Computed density of states near the Fermi level and density of states at the Fermi level of crystals of two elements

We calculated the density of states near the Fermi level and density of states at the Fermi level of 9 crystals of two elements with PBEsol. The calculations were run in Quantum ESPRESSO 7.5, and the results are collected in the table below. The mean atomic mass listed here follows from the formula alone and is not an output of the calculations.

```
crystal          mean atomic mass (u)  DOS within 0.2 eV of the Fermi level (states/eV per atom)  DOS at the Fermi level (states/eV per atom)
SiC (rock salt)                  20.0                                                       0.14                                          0.2
YB6 (Pm-3m)                      22.0                                                       0.12                                          0.1
MnO2 (rutile)                    29.0                                                       0.24                                          0.2
TiC (P6_3/mmc)                   29.9                                                       0.13                                          0.3
MnB (Pnma)                       32.9                                                       0.55                                          0.6
GeO2 (fluorite)                  34.9                                                       0.11                                          0.0
TiNi (P4/nmm)                    53.3                                                       1.17                                          1.1
TiCu (P4/nmm)                    55.7                                                       0.60                                          0.6
GeSn (wurtzite)                  95.7                                                       0.04                                          0.0
```

A mean density of states at the Fermi level of 0.7 states/eV per atom is found for the 3 crystals that contain titanium, against 0.2 states/eV per atom for all other crystals in the table. The density of states at the Fermi level and the density of states near the Fermi level tend to go together here. Where the density of states at the Fermi level is higher, the density of states near the Fermi level is mostly higher as well. TiC and MnO2 show an exception. The density of states at the Fermi level is higher for TiC (0.3 states/eV per atom, against 0.2 states/eV per atom for MnO2), yet the density of states near the Fermi level of TiC is lower: 0.13 states/eV per atom against 0.24 states/eV per atom.